### Crystals of space group P1: Debye temperature, shear modulus and density

The following table gathers calculated Debye temperature, shear modulus and density for 12 crystals of space group P1. The calculations were performed in MACE 0.3.16 at the MACE-MPA-0 level. Unlike the other columns, the mean atomic mass is fixed by the formula alone and was not calculated.

```
crystal         elastic Debye temperature (K)  mean atomic mass (u)  shear modulus (GPa)  density (g/cm³)
RbK3Sn2I12                                 73                   109                 2.37              4.0
MgZn3Cd2O6                                331                    45                30.48              5.4
ScAl3Ga4O12                               618                    30                77.57              4.6
La3Y3TaNbSe14                             191                    94                17.19              5.8
ScAl6Ga4InN12                             659                    32                92.84              4.6
Ga2In4As3P3                               268                    76                27.69              4.9
Al2Ga4As3P3                               366                    54                38.73              4.0
CoCu2Ag2Rh3                               308                    89                51.54             10.3
Ta5NbC2N                                  385                   115               105.78             13.8
HfTi2Si3O12                               324                    31                19.33              3.0
ZrSiGeSnO8                                237                    37                11.57              3.0
Li2In2SiGe3O12                            448                    34                44.55              4.6
```

There is a general tendency for the Debye temperature to be higher in those crystals whose shear modulus is higher. Compare CoCu2Ag2Rh3 with MgZn3Cd2O6: the shear modulus is higher for CoCu2Ag2Rh3 (51.54 GPa, against 30.48 GPa), whereas the Debye temperature is lower (308 K, against 331 K). The tendency is also broken by Ta5NbC2N and ScAl3Ga4O12. Of the two, Ta5NbC2N has the higher shear modulus, 105.78 GPa as against 77.57 GPa, while its Debye temperature (385 K) is nonetheless lower than that of ScAl3Ga4O12 (618 K).